# Transverse speed of sound, bulk modulus, volume per atom and Fermi velocity of crystals of space group R-3m

Below are transverse speed of sound, bulk modulus, volume per atom and Fermi velocity of 9 crystals of space group R-3m. All values were calculated in the unnamed code with PBE.

```
crystal  transverse speed of sound (km/s)  bulk modulus (GPa)  volume per atom (Å³)  mean Fermi velocity (×10⁵ m/s)
TaW3                                  2.6                 276                 16.54                             7.5
AlIn                                  1.0                  47                 22.28                            13.2
In2SbP                                1.8                  56                 25.04                             7.7
TlPb                                  0.9                  34                 31.51                            10.9
RuMoN2                                2.9                 322                  9.95                             4.5
Y2CN                                  3.7                 138                 15.62                             3.7
AlRh                                  3.0                 170                 14.26                             5.0
Ni3Ru                                 3.3                 218                 11.80                             2.4
In2CN                                 3.0                 137                 13.59                             4.9
```

- The bulk modulus ranges from 34 GPa for TlPb to 322 GPa for RuMoN2.
- In most cases a crystal with a larger volume per atom has a lower bulk modulus.
- Compared with In2CN, TaW3 has the larger volume per atom (16.54 Å³ against 13.59 Å³), yet its bulk modulus of 276 GPa is higher than the 137 GPa of In2CN.
- The 3 crystals that contain indium have a mean bulk modulus of 80 GPa, the others one of 193 GPa.